# Computed ionisation energy, electron affinity and minimum direct gap of selected films with (100) faces that contain tin

Each row of the table is one of 7 films with (100) faces that contain tin. The columns give the ionisation energy, electron affinity and minimum direct gap. All entries were obtained with LDA in Quantum ESPRESSO.

```
crystal         crystal structure                    film  ionisation energy (eV)  electron affinity (eV)  minimum direct gap (eV)
Si2GeSn(100)                 Pmma         8.0 Å, H-capped                     4.5                   4.106                     0.41
SiSn(100)                    Pmma         8.3 Å, H-capped                     4.6                   3.608                     1.04
SnPb4Se5(100)              I4/mmm                   8.5 Å                     4.7                   3.989                     0.75
Si2Ge2SnC(100)               Imm2                   3.8 Å                     5.2                   4.334                     1.16
Hf3Sn2O10(100)                  –  9 Å, Sn at the surface                     5.7                   5.250                     0.76
SnO2(100)                I4_1/amd                   6.0 Å                     6.8                   5.549                     1.38
HfSnO4(100)                  Cmmm                   6.7 Å                     8.0                   6.193                     1.87
```

The minimum direct gap ranges from 0.41 eV for Si2GeSn(100) to 1.87 eV for HfSnO4(100). The ionisation energy and the minimum direct gap tend to rise together. This holds for most, though not necessarily all, entries. SnPb4Se5(100) and SiSn(100) go against this tendency. SnPb4Se5(100) has the higher ionisation energy, 4.7 eV against 4.6 eV. Yet its minimum direct gap is smaller, 0.75 eV against 1.04 eV.